The table lists the band gaps of 8 crystals of space group P-6m2 that contain selenium, calculated with r2SCAN+D3(BJ) in VASP 6.6.1. Structure relaxation had been done separately with PBE+D3(BJ). The mean atomic mass is given by the composition and needs no calculation.

```
crystal  mean atomic mass (u)  band gap (eV)
InSe                    96.90            0.7
HgPbSeS                129.71            0.0
GaAuSeS                 94.43            0.0
Ga2TeSe                 86.50            0.5
In4Se3S                 91.03            0.8
InHgSeS                106.61            0.0
CdPbSeS                107.66            0.0
GaInSe2                 85.62            0.9
```

Averaged over the 5 crystals that contain sulfur, the band gap is 0.2 eV. The remaining crystals average 0.7 eV. A larger band gap mostly goes with a lower mean atomic mass in this table. InSe has a larger band gap than GaAuSeS, 0.7 eV against 0.0 eV. Its mean atomic mass is nevertheless higher, 96.90 u against 94.43 u.